Comparison of films with (010) faces by calculated density of states near the Fermi level and work function

The table collects the calculated density of states near the Fermi level and work function of 16 films with (010) faces, obtained with r2SCAN+SOC as implemented in the unnamed code. Prior to these calculations, the structures were relaxed with PBEsol.

| crystal | crystal structure | film | DOS within 0.2 eV of the Fermi level (states/eV per atom) | work function (eV) |
|---|---|---|---|---|
| TaWSi4(010) | Cmmm | 4.0 Å | 0.94 | 4.5 |
| VW2Si6(010) | C2/m | 6.7 Å | 0.80 | 4.3 |
| WMo(010) | Cmmm | 8.9 Å | 0.74 | 4.8 |
| TiTaSi4(010) | Amm2 | 5.3 Å | 0.58 | 4.7 |
| AgMo(010) | P2_1/m | 8.2 Å | 0.56 | 4.4 |
| Ta2Mo2AsP3(010) | Cm | 8.3 Å | 0.55 | 4.7 |
| HfTi2NbN4(010) | C2/m | 6.1 Å | 0.50 | 3.2 |
| TaNbAsP(010) | Imm2 | 10.2 Å | 0.48 | 4.7 |
| ZrTiSi2(010) | Pmn2_1 | 6.7 Å | 0.46 | 2.6 |
| La3Lu2Pt10Si5Ge5(010) | – | 11 Å, Lu at the surface | 0.44 | 4.5 |
| MgAl5(010) | – | 7 Å, Al at the surface | 0.44 | 3.9 |
| CuAuSb(010) | Pmm2 | 6.3 Å | 0.43 | 4.7 |
| NiPtSi2(010) | Pmc2_1 | 17.3 Å | 0.39 | 4.7 |
| RuWO4(010) | – | 14 Å, O at the surface | 0.37 | 5.4 |
| MgAl3Si2(010) | – | 7 Å, Si at the surface | 0.33 | 3.9 |
| PtIrSiGe(010) | Pmc2_1 | 18.2 Å | 0.17 | 4.9 |

Within this set, the density of states near the Fermi level cannot be inferred from the work function, as no clear trend connects the two. Averaged over the 3 crystals that contain titanium, the work function is 3.5 eV. For the other crystals, the average is 4.6 eV. The largest work function in the table is found for RuWO4(010) (5.4 eV), and the smallest work function for ZrTiSi2(010) (2.6 eV).